# Calculated values: band gaps of crystals that contain tungsten

For 16 crystals that contain tungsten, the table gives the band gaps as calculated with GFN1-xTB in tblite. The calculations use structures previously relaxed with r2SCAN+D3(BJ). The column of mean atomic mass comes from the formula, not from the calculations.

| crystal | structure | mean atomic mass (u) | band gap (eV) |
|---|---|---|---|
| WMo3Se4S4 | Cm | 76.3 | 1.305 |
| WMo3SeS7 | Cm | 64.6 | 1.524 |
| ReW3Se4S4 | P3m1 | 98.5 | 0.000 |
| TaNbW2S8 | Cm | 74.8 | 0.000 |
| WS2 | P6_3/mmc | 82.7 | 2.262 |
| W4Se5S3 | Cm | 102.2 | 1.882 |
| Nb2W2SeS7 | P3m1 | 71.4 | 0.000 |
| WMo3Se8 | Imm2 | 92.0 | 1.225 |
| W4Se7S | Cm | 110.0 | 1.735 |
| WMo3Se6S2 | Cm | 84.1 | 1.262 |
| WSe2 | P6_3/mmc | 113.9 | 1.797 |
| TaWMo2S8 | Imm2 | 67.8 | 0.000 |
| W4SeS7 | Cm | 86.6 | 2.035 |
| WSeS | C2/m | 98.3 | 1.990 |
| TaW3Se3S5 | Cm | 94.1 | 0.000 |
| TaW3Se8 | Pmm2 | 113.7 | 0.000 |

The data show no clear connection between the mean atomic mass and the band gap.